Gap between filled and empty levels and defect formation energy of selenium vacancies in crystals that contain selenium

All values in the table are calculated results: the gap between filled and empty levels and defect formation energy of 7 selenium vacancies in crystals that contain selenium, obtained with r2SCAN+D3(BJ) in VASP.

\begin{tabular}{lrrrr}
\hline
crystal & crystal structure & defect & gap between filled and empty levels (eV) & defect formation energy (eV) \\
\hline
WMo3Se6S2 & Cm & Se vacancy (site 5 of 6), cell of 23 atoms & 0.2 & 3.216 \\
Se & P3\_121 & Se vacancy, cell of 26 atoms & 0.3 & 1.426 \\
Sb4Te3Se3 & P-1 & Se vacancy (3-fold site), cell of 29 atoms & 0.3 & 1.604 \\
Sn2SeS3 & P3m1 & Se vacancy, cell of 23 atoms & 0.4 & 1.690 \\
Hf2Sn2Se5S3 & Pm & Se vacancy (site 4 of 5), cell of 23 atoms & 0.0 & 2.123 \\
Hf5Se9S & P3m1 & Se vacancy (site 5 of 9), cell of 44 atoms & 0.0 & 4.186 \\
WMoSe2S2 & P3m1 & Se vacancy (site 3 of 4), cell of 35 atoms & 0.1 & 2.926 \\
\hline
\end{tabular}

Crystals with a higher defect formation energy mostly have a smaller gap between filled and empty levels. This does not hold for the Se vacancy in WMo3Se6S2 and the Se vacancy in Hf2Sn2Se5S3, though: the defect formation energy of the Se vacancy in WMo3Se6S2 is higher (3.216 eV compared with 2.123 eV), yet its gap between filled and empty levels is larger than that of the Se vacancy in Hf2Sn2Se5S3 (0.2 eV compared with 0.0 eV). Of all the crystals in the table, the Se vacancy in Hf5Se9S has the highest defect formation energy (4.186 eV) and the Se vacancy in Se the lowest (1.426 eV).

We consider neutral defects only, with energies taken relative to the pure elements as the source and sink of atoms.